In this exercise we work with 16 crystals of space group P3m1, whose mean nearest-neighbour distance and density were computed at the PBEsol level in Quantum ESPRESSO 7.5. Mean atomic masses need no calculation of this kind, since they follow from the formula.

| crystal | mean nearest-neighbour distance (Å) | mean atomic mass (u) | density (g/cm³) |
|---|---|---|---|
| Hg8Se3S5 | 2.5664 | 125.1 | 7.775 |
| HgPbSeS | 2.6656 | 129.7 | 6.938 |
| Ni2Cu3Pd4Sn3 | 2.5709 | 90.8 | 10.404 |
| NiPdSi | 2.3479 | 64.4 | 8.472 |
| Ga2In2As3P | 2.4807 | 78.1 | 5.246 |
| Al5GaN6 | 1.9000 | 24.1 | 3.758 |
| YAl3N4 | 1.9301 | 28.2 | 3.867 |
| TiNbMoN3 | 2.1246 | 46.5 | 7.826 |
| Cu2SbBr | 2.4028 | 82.2 | 6.356 |
| ZnGeCS | 2.0789 | 45.5 | 5.067 |
| AlGa2P2N | 2.1566 | 40.4 | 3.900 |
| TiAl | 2.7902 | 37.4 | 3.801 |
| Al3CoRh | 2.4523 | 48.6 | 5.657 |
| Pb2TeSe | 3.0015 | 155.2 | 6.695 |
| Zn3CdSe4 | 2.4600 | 78.1 | 5.473 |
| MnFeCoNi | 2.3857 | 57.1 | 9.319 |

Of all entries, Pb2TeSe shows the largest mean nearest-neighbour distance (3.0015 Å), while Al5GaN6 shows the smallest (1.9000 Å). Next, set mean atomic mass against mean nearest-neighbour distance. On the whole, the crystals with a higher mean atomic mass are those with a larger mean nearest-neighbour distance. Compare Cu2SbBr with TiAl. With 82.2 u against 37.4 u, Cu2SbBr has the higher mean atomic mass, and still its mean nearest-neighbour distance is smaller: 2.4028 Å against 2.7902 Å.